I run r2SCAN+rVV10 calculations in the unnamed plane-wave code for 10 crystals of space group R3m that contain sulfur, and the table shows the resulting density and volume per atom. The column with the mean atomic mass needs no calculation beyond the formula.

```
crystal     density (g/cm³)  volume per atom (Å³)  mean atomic mass (u)
Sc2TeS2                 4.0                 23.63                  56.3
BiSbTe2S                6.6                 30.87                 123.6
GeSb2S4                 4.5                 23.30                  63.5
Be4CdSe2S3              3.9                 17.33                  40.3
MoTeS                   6.6                 21.45                  85.2
In2SeS                  5.1                 27.82                  85.2
SnPbSeS                 6.8                 26.56                 109.2
Bi4Te3S3                7.2                 30.25                 131.5
ZnBe3Se3S               4.3                 17.62                  45.2
MgPbSeS                 5.2                 27.14                  85.6
```

The density ranges from 3.9 g/cm³ for Be4CdSe2S3 up to 7.2 g/cm³ for Bi4Te3S3. The density and the mean atomic mass mostly go together. A higher density usually comes with a higher mean atomic mass.

Against this tendency, MoTeS has a higher density than MgPbSeS (6.6 g/cm³ against 5.2 g/cm³) and yet a lower mean atomic mass (85.2 u against 85.6 u). Although MgPbSeS has heavier atoms than MoTeS, it is the less dense of the two. Its volume per atom is 27.14 Å³ compared with 21.45 Å³, and that outweighs the extra mass. The crystals that contain tellurium (4 of them) have a mean density of 6.1 g/cm³, the others one of 5.0 g/cm³.